For 8 carbon vacancies, the outward shift of the neighbours, defect formation energy, density of states near the Fermi level and maximum shift of a host atom were calculated with r2SCAN in the unnamed plane-wave code, and the results are collected below.

```
crystal	crystal structure	defect	mean outward shift of neighbours (Å)	defect formation energy (eV)	DOS within 0.4 eV of the Fermi level (states/eV per atom)	max. shift of a host atom (Å)
TaNbCN	Pmm2	C vacancy (next to 2 Nb and 4 Ta), cell of 31 atoms	0.05	1.80	0.444	0.05
Hf2Ti4C3N3	C2	C vacancy (site 2 of 3), cell of 35 atoms	0.11	1.22	0.293	0.14
GeSn2C	P-4m2	C vacancy, cell of 31 atoms	-0.10	-1.37	0.237	0.27
W5Mo2C7	Cm	C vacancy (site 6 of 7), cell of 41 atoms	0.03	2.41	0.184	0.05
Nb2Si3C5	Imm2	C vacancy (site 2 of 3), cell of 29 atoms	-0.14	0.61	0.380	0.28
WSiC2	R3m	C vacancy (3-fold site), cell of 27 atoms	-0.18	1.21	0.296	0.53
TaNbSi2C4	P3m1	C vacancy (next to 3 Si and 1 Ta), cell of 31 atoms	-0.12	2.28	0.411	0.33
Si4Sn3C3	R3m	C vacancy (site 3 of 3), cell of 29 atoms	-1.31	-2.09	0.181	1.31
```

If we separate the 4 crystals that contain silicon from the rest, their mean maximum shift of a host atom is 0.61 Å, compared with 0.13 Å for the rest. Crystals with a larger maximum shift of a host atom tend to have a smaller outward shift of the neighbours. Not every pair fits, however. Compared with the C vacancy in W5Mo2C7, the C vacancy in Hf2Ti4C3N3 has the larger maximum shift of a host atom, 0.14 Å against 0.05 Å, and still its outward shift of the neighbours of 0.11 Å is larger than the 0.03 Å of the C vacancy in W5Mo2C7. Here the defects carry no charge, and the energies refer to exchanging atoms with the pure elements.